## Computed band gaps of selected crystals of space group Fm-3m

The band gaps of 21 crystals of space group Fm-3m were computed with VASP 6.6.1, using G0W0@PBE, and are shown in the following table. Before these calculations, all structures were relaxed with r2SCAN. The mean atomic mass in the table is not a result of the calculations. It follows directly from the formula.

```json
[
  {"crystal": "K3Bi", "mean atomic mass (u)": 81.6, "band gap (eV)": 0.696},
  {"crystal": "ZrHfPb2O6", "mean atomic mass (u)": 78.0, "band gap (eV)": 2.496},
  {"crystal": "BiF3", "mean atomic mass (u)": 66.5, "band gap (eV)": 5.737},
  {"crystal": "NaTl2RhF6", "mean atomic mass (u)": 64.9, "band gap (eV)": 4.480},
  {"crystal": "Ba2ZrHfO6", "mean atomic mass (u)": 64.0, "band gap (eV)": 4.766},
  {"crystal": "Cs2ZrCl6", "mean atomic mass (u)": 63.3, "band gap (eV)": 6.370},
  {"crystal": "Ba2TiPbO6", "mean atomic mass (u)": 62.6, "band gap (eV)": 2.434},
  {"crystal": "Ba2HfTiO6", "mean atomic mass (u)": 59.7, "band gap (eV)": 3.873},
  {"crystal": "Rb2NbBiO6", "mean atomic mass (u)": 56.9, "band gap (eV)": 1.116},
  {"crystal": "Ba2TiSnO6", "mean atomic mass (u)": 53.7, "band gap (eV)": 4.550},
  {"crystal": "Ba2MgTeO6", "mean atomic mass (u)": 52.3, "band gap (eV)": 4.233},
  {"crystal": "NaLaSn2O6", "mean atomic mass (u)": 49.5, "band gap (eV)": 3.175},
  {"crystal": "Rb2NbSbO6", "mean atomic mass (u)": 48.2, "band gap (eV)": 3.489},
  {"crystal": "SbF3", "mean atomic mass (u)": 44.7, "band gap (eV)": 4.903},
  {"crystal": "Rb2NaRhF6", "mean atomic mass (u)": 41.1, "band gap (eV)": 5.660},
  {"crystal": "Rb2NbVO6", "mean atomic mass (u)": 41.1, "band gap (eV)": 1.146},
  {"crystal": "Rb2GeF6", "mean atomic mass (u)": 39.7, "band gap (eV)": 10.670},
  {"crystal": "K2TiCl6", "mean atomic mass (u)": 37.6, "band gap (eV)": 4.618},
  {"crystal": "Rb2SiF6", "mean atomic mass (u)": 34.8, "band gap (eV)": 11.476},
  {"crystal": "Ca2ZrTiO6", "mean atomic mass (u)": 31.5, "band gap (eV)": 4.071},
  {"crystal": "KScTi2O6", "mean atomic mass (u)": 27.6, "band gap (eV)": 2.384}
]
```

We see no clear connection between the mean atomic mass and the band gap of these crystals.